## Calculated bulk modulus and isotopically pure lattice thermal conductivity at 300 K of crystals that contain antimony

The table below lists the bulk modulus and isotopically pure lattice thermal conductivity at 300 K of 7 crystals that contain antimony, all of which were calculated with PET-OMat-S in UPET.

```
crystal	bulk modulus (GPa)	lattice thermal conductivity at 300 K, single isotopes (W/(m K))
LiMgSb (P6_3mc)	30	3
In4SbAs2P (R3m)	45	7
Ga2InSbAs2 (P3m1)	46	5
In3SbP2 (I-4m2)	48	11
GaIn4Sb2P3 (Imm2)	49	8
AlGa2Sb2As (Imm2)	50	21
Al7Sb2As2P3 (R3m)	64	19
```

Within the table, Al7Sb2As2P3 has the highest bulk modulus, at 64 GPa, while LiMgSb has the lowest, at 30 GPa. A general tendency emerges from the data, in that a higher isotopically pure lattice thermal conductivity at 300 K is usually found in crystals with a higher bulk modulus.

Not all crystals follow the trend, as Ga2InSbAs2 and In4SbAs2P show. The bulk modulus is higher for Ga2InSbAs2 (46 GPa versus 45 GPa), but the isotopically pure lattice thermal conductivity at 300 K of Ga2InSbAs2, 5 W/(m K), is lower than that of In4SbAs2P, 7 W/(m K). Averaged over the 4 crystals that contain phosphorus, the bulk modulus comes to 52 GPa, compared with 42 GPa for the others.